## Data brief: mean nearest-neighbour distance and density of crystals of two elements

For 15 crystals of two elements, the mean nearest-neighbour distance and density were calculated with HSE06 using the unnamed code. The results are tabulated below. Mean atomic masses were taken from the chemical formulas, not from the calculations.

| crystal | structure | mean nearest-neighbour distance (Å) | density (g/cm³) | mean atomic mass (u) |
|---|---|---|---|---|
| AlHg2 | I4/mmm | 3.0028 | 11.0 | 143 |
| PbS | zinc blende | 2.8617 | 5.5 | 120 |
| PdSn | NiAs type | 2.7236 | 9.3 | 113 |
| V2W | I4/mmm | 2.6162 | 11.4 | 95 |
| NbMo2 | cubic Laves | 2.7656 | 9.3 | 95 |
| Gd2O3 | P-3m1 | 2.3122 | 8.5 | 72 |
| NiSe | rock salt | 2.4657 | 7.6 | 69 |
| TiSe2 | rutile | 2.4750 | 5.1 | 69 |
| Zr3C2 | P-3m1 | 2.2733 | 6.4 | 60 |
| CoNi3 | Cu3Au type | 2.5013 | 8.8 | 59 |
| V3Ge | Pm-3n | 2.4283 | 7.1 | 56 |
| Cu3P | ReO3 type | 2.2028 | 4.3 | 55 |
| TiS2 | P4_2/mnm | 2.3540 | 3.2 | 37 |
| Ti3N2 | R-3m | 2.0792 | 5.2 | 34 |
| VB2 | P6/mmm | 1.9033 | 5.3 | 24 |

The density was highest for V2W, with 11.4 g/cm³, and lowest for TiS2, with 3.2 g/cm³. Crystals with a higher mean atomic mass mostly had a higher density as well.

An exception appeared between PbS and CoNi3. The mean atomic mass was 120 u for PbS and 59 u for CoNi3, but the density was 5.5 g/cm³ and 8.8 g/cm³, so the density of PbS was lower. Despite heavier atoms, PbS fell below CoNi3 in density. The larger volume per atom of PbS, 36.08 Å³ against 11.07 Å³, explained this, as density is the mean atomic mass over the volume per atom. TiSe2 and V3Ge did not follow the tendency either. Although TiSe2 had the higher mean atomic mass, 69 u to 56 u, its density of 5.1 g/cm³ was lower than the 7.1 g/cm³ found for V3Ge. Although its atoms were heavier on average, TiSe2 had the lower density of the two. This followed from its larger volume per atom (22.51 Å³ for TiSe2, 13.12 Å³ for V3Ge), since density is mean atomic mass over volume per atom. For the 3 entries that contain titanium, the mean density came to 4.5 g/cm³. For the others it came to 7.9 g/cm³.